Calculated formation energy and net spin moment per atom for crystals of three elements

Using VASP at the PBEsol level, we have calculated the formation energy and net spin moment per atom of 17 crystals of three elements, and the table below sets them side by side.

```
crystal,structure,formation energy (eV/atom),net moment per atom (μB)
MnZn4Sn,R3m,0.167,0.00
Fe2AsI,R3m,0.167,1.04
Ni8CN,P4/mmm,0.102,0.20
ZnFeSb2,P-3m1,-0.006,0.25
LaMn4In8,I4/mmm,-0.020,0.84
CoCu2Pt2,R3m,-0.032,0.39
Co3Pt2Re3,Amm2,-0.047,0.55
Al3Fe4Ni,Cmmm,-0.215,0.16
LaNi4Au,P-6m2,-0.292,0.15
MnPt6Si,P4/mmm,-0.343,0.00
Eu2ZnAl3,R-3m,-0.423,2.33
MnCoB2,Pmc2_1,-0.467,0.48
MgNi2O4,I4_1/a,-1.397,0.29
Li2MnO2,P-3m1,-1.623,1.00
TiFe3O6,R3,-1.783,1.00
YFeO3,R-3c,-2.466,0.54
ScCrO3,R3c,-2.811,0.00
```

For these crystals, knowing the formation energy tells us little about the net spin moment per atom, since the two are not clearly related here.